### Crystals of space group Fm-3m that contain oxygen: formation energy and lattice parameter a from calculation

This table gathers formation energy and lattice parameter a for 6 crystals of space group Fm-3m that contain oxygen. All of them came from rev-vdW-DF2 calculations run in VASP.

| crystal | formation energy (eV/atom) | a (Å) |
|---|---|---|
| Sc6Al2O | -0.973 | 8.789 |
| Sc6In2O | -1.009 | 8.926 |
| Sc6Ga2O | -1.040 | 8.704 |
| Ba2CdOsO6 | -2.037 | 8.359 |
| Ba2ZnOsO6 | -2.126 | 8.113 |
| Ba2CaOsO6 | -2.513 | 8.375 |

No crystal in the table exceeded the formation energy of Sc6Al2O, which came to -0.973 eV/atom, and none fell below the -2.513 eV/atom of Ba2CaOsO6. Crystals with a higher formation energy mostly had a larger lattice parameter a as well. One exception was Sc6Al2O compared with Sc6In2O. Its formation energy was higher, at -0.973 eV/atom versus -1.009 eV/atom, but its lattice parameter a, at 8.789 Å, was smaller than the 8.926 Å of Sc6In2O. The mean formation energy was -1.007 eV/atom for the 3 crystals that contain scandium and -2.225 eV/atom for the remainder.